# Single layers, with calculated band gap, effective hole mass and effective electron mass

This table holds calculated band gap, effective hole mass and effective electron mass for 6 single layers. The method was rev-vdW-DF2, and the program CP2K 2026.2. The crystal structures had been relaxed beforehand with a different method, r2SCAN+D3(BJ).

```
crystal       band gap (eV)  hole mass (mₑ)  electron mass (mₑ)
TiGeTe6               0.437             0.1               0.143
ZrHf3Se3S5            0.794             0.2               0.346
TiPt2Se4S2            0.605             0.3               0.830
Hf2Sn2Se5S3           0.940             0.3               0.611
ZrHf2TiBr4N4          1.465             0.4               0.340
Mo2TeS3               1.298             2.9               0.573
```

A larger effective hole mass mostly goes together with a larger band gap in this table. One departure from this concerns TiPt2Se4S2 and ZrHf3Se3S5. Although the effective hole mass of TiPt2Se4S2 is larger, at 0.3 mₑ against 0.2 mₑ, its band gap is smaller, at 0.605 eV against 0.794 eV. The band gap ranges from 0.437 eV for TiGeTe6 to 1.465 eV for ZrHf2TiBr4N4.